Calculations with HSE06, run in VASP, supplied the band gap and ionisation energy of the 6 sheets that contain sulfur collected in the table below. The crystal structures used here had previously been brought to equilibrium with r2SCAN+D3(BJ).

| crystal | form | band gap (eV) | ionisation energy (eV) |
|---|---|---|---|
| TiZnAs2S8 | 2 layers | 1.278 | 6.5 |
| Hf2TiS6 | single layer | 1.456 | 6.7 |
| Hf3TiS8 | 2 layers | 1.579 | 6.8 |
| ZrHf2TiS8 | 3 layers | 1.509 | 6.8 |
| SnS2 | 4 layers | 2.221 | 7.3 |
| In2S3 | 2 layers | 1.756 | 7.4 |

TiZnAs2S8 has the smallest band gap in the table (1.278 eV), and SnS2 the largest (2.221 eV). As a rule, crystals with a larger band gap here also have a higher ionisation energy, though the pattern is not without exceptions. The comparison between SnS2 and In2S3 breaks the pattern. The band gap is 2.221 eV for SnS2 and 1.756 eV for In2S3, but the ionisation energy of SnS2, 7.3 eV, is lower than the 7.4 eV found for In2S3.